## Computed mean nearest-neighbour distance and density for a set of crystals that contain sulfur

I calculated the mean nearest-neighbour distance and density of 9 crystals that contain sulfur with PET-OMAD-S, using UPET, and the values are collected below. The mean atomic mass requires no calculation beyond the formula itself.

| crystal | mean atomic mass (u) | mean nearest-neighbour distance (Å) | density (g/cm³) |
|---|---|---|---|
| CdPb3Te2S2 (R-3m) | 131.7 | 2.97 | 7.86 |
| GeBi2Te2S2 (I-4m2) | 115.7 | 2.85 | 6.63 |
| Cd2TeS (P4/mmm) | 96.1 | 2.86 | 6.75 |
| CdSnS2 (P4/mmm) | 73.8 | 2.77 | 5.70 |
| Na2Ag2SeS (P4mm) | 62.1 | 2.76 | 5.12 |
| SnS2 (rutile) | 60.9 | 2.51 | 4.36 |
| ZrIn2S2N2 (P-6m2) | 59.0 | 2.39 | 5.60 |
| LiAgS2 (Pnnm) | 44.7 | 2.44 | 4.24 |
| MgS (R3m) | 28.2 | 2.44 | 2.08 |

The mean nearest-neighbour distance and the mean atomic mass tend to go together: a larger mean nearest-neighbour distance mostly comes with a higher mean atomic mass. Compared with ZrIn2S2N2, MgS has a larger mean nearest-neighbour distance (2.44 Å against 2.39 Å) and still a mean atomic mass that is lower (28.2 u against 59.0 u). The mean nearest-neighbour distance ranges from 2.39 Å for ZrIn2S2N2 to 2.97 Å for CdPb3Te2S2.

Whether every crystal here can be made is not something these calculations show. Some of them exist only on paper.